The minimum direct gaps of 9 crystals of space group C2 are shown below. They were computed with VASP 6.6.1 at the r2SCAN level. The calculations used structures relaxed beforehand with LDA. The mean atomic mass was not computed in the calculations. It is derived from the formula.

| crystal | mean atomic mass (u) | minimum direct gap (eV) |
|---|---|---|
| ScSbTe3 | 109.9 | 0.5 |
| YScTa2O8 | 52.0 | 4.4 |
| V2CdHgO7 | 47.9 | 2.7 |
| V2ZnCdO7 | 35.6 | 2.9 |
| MgV2CdO7 | 31.9 | 3.2 |
| SiGeO4 | 27.5 | 5.0 |
| Si2GeO6 | 25.0 | 5.7 |
| Si3GeO8 | 23.7 | 5.7 |
| Si2CO6 | 18.2 | 7.4 |

Most crystals with a higher mean atomic mass show a smaller minimum direct gap. Compare YScTa2O8 and V2ZnCdO7. The mean atomic mass is 52.0 u for YScTa2O8 and 35.6 u for V2ZnCdO7. The minimum direct gap is 4.4 eV for YScTa2O8 and 2.9 eV for V2ZnCdO7. So YScTa2O8 has the higher mean atomic mass but the larger minimum direct gap. Averaged over the 4 crystals that contain silicon, the minimum direct gap is 6.0 eV. Averaged over the others, it is 2.7 eV. Some of these crystals exist only on paper. Calculations of this kind do not show which of them can be made.